**Sheets that contain antimony: energy above the bulk, layer spacing and mean nearest-neighbour distance**

For 8 sheets that contain antimony, the table reports the energy above the bulk, layer spacing and mean nearest-neighbour distance, computed at the rev-vdW-DF2 level in VASP.

```json
[
  {"crystal": "InSnSbTe4", "energy above the bulk (J/m²)": 0.388, "layer spacing (Å)": 13.640, "mean nearest-neighbour distance (Å)": 3.04},
  {"crystal": "Sc2BiSbTe6", "energy above the bulk (J/m²)": 0.488, "layer spacing (Å)": 10.300, "mean nearest-neighbour distance (Å)": 2.94},
  {"crystal": "InGeSbTe4", "energy above the bulk (J/m²)": 0.391, "layer spacing (Å)": 13.472, "mean nearest-neighbour distance (Å)": 2.97},
  {"crystal": "LiSbO2", "energy above the bulk (J/m²)": 0.217, "layer spacing (Å)": 4.325, "mean nearest-neighbour distance (Å)": 1.99},
  {"crystal": "In2BiSbTe6", "energy above the bulk (J/m²)": 0.355, "layer spacing (Å)": 10.043, "mean nearest-neighbour distance (Å)": 3.00},
  {"crystal": "Ge2BiSbS5", "energy above the bulk (J/m²)": 0.304, "layer spacing (Å)": 15.551, "mean nearest-neighbour distance (Å)": 2.71},
  {"crystal": "Sb6Te7Se2", "energy above the bulk (J/m²)": 0.350, "layer spacing (Å)": 10.099, "mean nearest-neighbour distance (Å)": 2.94},
  {"crystal": "BiSb3Se6", "energy above the bulk (J/m²)": 0.342, "layer spacing (Å)": 9.575, "mean nearest-neighbour distance (Å)": 2.84}
]
```

Values of the energy above the bulk lie between 0.217 J/m², for LiSbO2, and 0.488 J/m², for Sc2BiSbTe6. In general, a larger mean nearest-neighbour distance is accompanied by a higher energy above the bulk, with some exceptions. In2BiSbTe6 and Sc2BiSbTe6 run against the tendency: with a mean nearest-neighbour distance of 3.00 Å against 2.94 Å, In2BiSbTe6 has the larger mean nearest-neighbour distance, whereas its energy above the bulk, 0.355 J/m² against 0.488 J/m², is lower. Of the crystals listed, 5 contain tellurium. Their mean energy above the bulk is 0.394 J/m², against 0.288 J/m² for the remainder.